For 10 crystals that contain hafnium, the table reports the effective electron masses. These are calculated values: GPAW was used with WC throughout. The geometries were not relaxed with the method used for the values here, but with PBE. Please keep in mind that the mean atomic mass follows from the formula alone and did not come out of the calculations.

| crystal | electron mass (mₑ) | mean atomic mass (u) |
|---|---|---|
| HfSi2GeO8 (P2/m) | 0.6 | 36.3 |
| HfAl2GeO6 (P4/mmm) | 0.4 | 40.1 |
| Ca2ZrHfO6 (P4mm) | 0.7 | 44.6 |
| Ca2ZrHfO6 (R3m) | 0.5 | 44.6 |
| BaHfAl2O6 (P4/mmm) | 0.5 | 46.6 |
| MgHfO3 (C2/m) | 0.4 | 50.2 |
| HfGeO4 (P2/c) | 0.5 | 52.5 |
| HfAl2PbO6 (P4/mmm) | 0.5 | 53.6 |
| HfTiPb2O6 (P4mm) | 0.8 | 73.7 |
| Ba2HfPbO6 (P4/mmm) | 0.3 | 75.6 |

In this table, the mean atomic mass and the effective electron mass show no clear relation to each other. The effective electron mass ranges from 0.3 mₑ for Ba2HfPbO6 to 0.8 mₑ for HfTiPb2O6.